Sheets that contain niobium: layer spacing and interlayer binding energy

This entry covers 8 sheets that contain niobium. Their layer spacing and interlayer binding energy were calculated with PBE+D3(BJ), using VASP 6.6.1.

| crystal | form | layer spacing (Å) | binding energy of the two layers (J/m²) |
|---|---|---|---|
| NbS2 | parallel, S over S | 6.3634 | 0.38 |
| NbSeS | parallel, Se over S | 6.5650 | 0.39 |
| NbSe2 | parallel, Se over Se | 6.7422 | 0.39 |
| NbBrN | parallel, Br over N | 5.8790 | 0.40 |
| NbSO | turned 180°, O over a hollow | 5.4777 | 0.45 |
| NbIN | parallel, I over Nb | 11.7375 | 0.50 |
| NbTeSe | turned 180°, Se over a hollow | 6.3744 | 0.65 |
| NbSbC2 | turned 180°, Sb over Nb | 6.1044 | 0.97 |

- Of all entries, NbSbC2 shows the highest interlayer binding energy (0.97 J/m²). The lowest interlayer binding energy belongs to NbS2 (0.38 J/m²).
- No clear link between interlayer binding energy and layer spacing appears here.
- Split the table into the 3 crystals that contain sulfur and the rest. The mean interlayer binding energy is 0.41 J/m² for the first group and 0.58 J/m² for the second.